### Basal-plane phonon-limited resistivity at 300 K and lattice parameter c of crystals of the WC type

What this table holds is the basal-plane phonon-limited resistivity at 300 K and lattice parameter c of 8 crystals of the WC type. None of it is measured: every value comes from PBEsol calculations run in the unnamed plane-wave code.

```
crystal  basal-plane phonon-limited resistivity at 300 K (μΩ cm)  c (Å)
AlCu                                                         8.0   4.03
LiPd                                                         2.8   4.15
WGe                                                         22.0   3.58
WC                                                          11.1   2.83
AgPd                                                         3.5   4.62
GaAg                                                         9.9   4.35
WSi                                                         18.8   3.51
VSe                                                         23.5   3.22
```

If you sort by lattice parameter c, the basal-plane phonon-limited resistivities at 300 K tend to drop as you go, so a larger lattice parameter c mostly goes with a lower basal-plane phonon-limited resistivity at 300 K. Compare WGe with WC. The lattice parameter c is larger for WGe (3.58 Å against 2.83 Å), but the basal-plane phonon-limited resistivity at 300 K of WGe is higher (22.0 μΩ cm against 11.1 μΩ cm). VSe comes out with the highest basal-plane phonon-limited resistivity at 300 K in the table, 23.5 μΩ cm, while LiPd has the lowest, 2.8 μΩ cm.